Using UPET 0.3.1 with PET-OMat-S, the maximum zone-centre phonon frequency without LO shift, formation energy and volume per atom of 14 crystals that contain ruthenium were calculated, and they are listed in the following table. The mean atomic mass is taken from the formula, so it is not an output of the calculations.

| crystal | structure | max. phonon at Γ, no LO shift (cm⁻¹) | formation energy (eV/atom) | volume per atom (Å³) | mean atomic mass (u) |
|---|---|---|---|---|---|
| AlNiRuW | F-43m | 337.53 | 0.037 | 13.6 | 93 |
| Ti2Ru2CN | I-4m2 | 600.37 | -0.376 | 11.9 | 54 |
| NbRu | CsCl type | 130.09 | -0.144 | 16.1 | 97 |
| NiCu2Ru | P4/mmm | 248.59 | 0.288 | 12.2 | 72 |
| MgRuP2 | R3m | 402.15 | -0.126 | 20.8 | 47 |
| RuSe2 | Pa-3 | 267.02 | -0.409 | 18.0 | 86 |
| MnCoRu2 | Imm2 | 269.45 | 0.176 | 12.9 | 79 |
| NiPdRu2Si8 | P2/m | 363.08 | -0.314 | 15.0 | 49 |
| TaCuRhRu | P4mm | 211.69 | -0.277 | 14.5 | 112 |
| CuRu7 | P4/mmm | 235.50 | 0.503 | 14.0 | 96 |
| CrRuCN | P-6m2 | 660.87 | 0.192 | 9.1 | 45 |
| VRuSi | half-Heusler | 274.45 | -0.258 | 15.5 | 60 |
| ZrHfRuN3 | P2_1/m | 620.49 | -1.108 | 11.5 | 69 |
| AlCo2Ru | Heusler | 306.45 | -0.143 | 12.5 | 61 |

The maximum zone-centre phonon frequency without LO shift and the mean atomic mass tend to move in opposite directions: a higher maximum zone-centre phonon frequency without LO shift usually goes with a lower mean atomic mass. AlNiRuW goes against this tendency: its maximum zone-centre phonon frequency without LO shift is higher than that of NiCu2Ru (337.53 cm⁻¹ against 248.59 cm⁻¹), yet its mean atomic mass is higher (93 u against 72 u).

The tendency also fails for ZrHfRuN3 and NiPdRu2Si8. Although ZrHfRuN3 has the higher maximum zone-centre phonon frequency without LO shift, 620.49 cm⁻¹ against 363.08 cm⁻¹ for NiPdRu2Si8, its mean atomic mass of 69 u is higher than that of NiPdRu2Si8, which is 49 u. The highest maximum zone-centre phonon frequency without LO shift belongs to CrRuCN, at 660.87 cm⁻¹, while NbRu has the lowest, at 130.09 cm⁻¹.